The table covers 8 films that contain nitrogen. Its columns give the ionisation energy and band gap, as calculated with LDA in VASP. Before the calculations, all structures were relaxed with r2SCAN.

| crystal | crystal structure | film | ionisation energy (eV) | band gap (eV) |
|---|---|---|---|---|
| Sc3InN4(100) | I4/mmm | 11.3 Å | 4.31 | 1.138 |
| MgGa2SiN4(100) | I-42m | 11.4 Å | 6.21 | 0.198 |
| Li2CN2(100) | I4/mmm | 3.7 Å | 5.19 | 3.594 |
| Hf2N2O(001) | C2/c | 7.2 Å | 7.35 | 2.965 |
| YScInN3(010) | Imm2 | 7.0 Å | 4.19 | 1.101 |
| Ge3N4(0001) | P6_3/m | 7.7 Å | 6.21 | 0.850 |
| KCSN(010) | Pbcm | 16.4 Å | 6.16 | 3.989 |
| MgSiN2(11-20) | R-3m | 5.7 Å | 4.97 | 2.239 |

Of the crystals in the table, KCSN(010) has the largest band gap, at 3.989 eV. MgGa2SiN4(100) has the smallest, at 0.198 eV. In this table, the ionisation energy and the band gap show no clear relation. The ionisation energy of Ge3N4(0001) and KCSN(010) is nearly the same (6.21 eV and 6.16 eV). Their band gap values, 0.850 eV and 3.989 eV, are clearly apart.